Crystals that contain indium: volume per atom, band gap and density

Calculations with MS2 in GPAW 26.7.0 were carried out for 12 crystals that contain indium. The table gives the resulting volume per atom, band gap and density. The mean atomic mass listed in the table is not a calculated result. It follows directly from the chemical formula.

| crystal | volume per atom (Å³) | band gap (eV) | mean atomic mass (u) | density (g/cm³) |
|---|---|---|---|---|
| In2AsP (P3m1) | 26.8 | 0.49 | 84 | 5.189 |
| AlIn3P4 (P-43m) | 24.2 | 1.71 | 62 | 4.251 |
| InN (wurtzite) | 15.5 | 0.00 | 64 | 6.896 |
| InBN2 (P3m1) | 10.3 | 0.84 | 38 | 6.172 |
| In3AsP2 (P3m1) | 26.5 | 0.58 | 80 | 5.032 |
| GaInSbAs (Pm) | 28.4 | 0.00 | 95 | 5.566 |
| AlIn3As3P (P3m1) | 26.1 | 0.66 | 78 | 4.985 |
| InBN2 (P-4m2) | 9.9 | 0.91 | 38 | 6.456 |
| InPt3 (Cu3Au type) | 15.8 | 0.00 | 175 | 18.398 |
| InBi (zinc blende) | 37.6 | 0.00 | 162 | 7.159 |
| GaInN2 (P3m1) | 13.6 | 0.27 | 53 | 6.476 |
| InSn (CsCl type) | 25.5 | 0.00 | 117 | 7.608 |

The density ranges from 4.251 g/cm³ for AlIn3P4 to 18.398 g/cm³ for InPt3. On the whole, the band gap is smaller where the density is higher, though the tendency is not strict.

The tendency does not hold for InBN2 (P-4m2) and In2AsP. Although the density of InBN2 (P-4m2) is higher (6.456 g/cm³, compared with 5.189 g/cm³), its band gap of 0.91 eV is larger than the 0.49 eV of In2AsP. Another exception concerns GaInN2 and GaInSbAs. Of the two, GaInN2 has the higher density, 6.476 g/cm³ as opposed to 5.566 g/cm³. Its band gap, however, is larger than that of GaInSbAs, at 0.27 eV against 0.00 eV.